### Outward shift of the neighbours and maximum shift of a host atom of point defects in crystals that contain germanium, calculated values

The table lists the outward shift of the neighbours and maximum shift of a host atom of 13 point defects in crystals that contain germanium, calculated with Tersoff in LAMMPS 22 Jul 2025.

\begin{tabular}{lrrrr}
\hline
crystal & crystal structure & defect & mean outward shift of neighbours (Å) & max. shift of a host atom (Å) \\
\hline
Si3Ge & P3m1 & Si vacancy (site 9 of 9), cell of 35 atoms & -0.62 & 2.54 \\
Ge & Ia-3 & Ge vacancy, cell of 31 atoms & -0.39 & 1.16 \\
Si7Ge5 & Cm & Si vacancy (site 2 of 7), cell of 35 atoms & 0.19 & 0.27 \\
Si5Ge3 & P-43m & Si vacancy (next to 3 Ge and 1 Si), cell of 31 atoms & 0.17 & 0.26 \\
Si2Ge & C2/m & Ge vacancy, cell of 35 atoms & 0.19 & 0.23 \\
Si7Ge & I-42m & Si vacancy (site 3 of 3), cell of 31 atoms & 0.20 & 0.20 \\
SiGe4 & I-4m2 & Ge vacancy (site 2 of 5), cell of 49 atoms & 0.15 & 0.20 \\
SiGe7 & C2/m & Ge vacancy (site 4 of 5), cell of 31 atoms & 0.13 & 0.18 \\
Si5Ge & Cmc2\_1 & Si-on-Ge antisite, cell of 36 atoms & -0.04 & 0.06 \\
Si11Ge & Cm & Ge-on-Si antisite (site 7 of 11), cell of 36 atoms & 0.03 & 0.04 \\
Si7Ge3 & Cm & Ge-on-Si antisite (site 7 of 7), cell of 30 atoms & 0.03 & 0.04 \\
SiGe & Amm2 & Si-on-Ge antisite (next to 1 Ge and 3 Si), −1.2\% biaxial strain in the (100) plane, cell of 32 atoms & -0.03 & 0.04 \\
SiGe2 & C2/m & Ge-on-Si antisite, +0.5\% biaxial strain in the (001) plane, cell of 36 atoms & 0.03 & 0.03 \\
\hline
\end{tabular}

In this table, the outward shift of the neighbours and the maximum shift of a host atom vary largely independently of each other. Of the crystals in the table, the Si vacancy in Si3Ge has the largest maximum shift of a host atom (2.54 Å) and the Ge-on-Si antisite in SiGe2 the smallest maximum shift of a host atom (0.03 Å).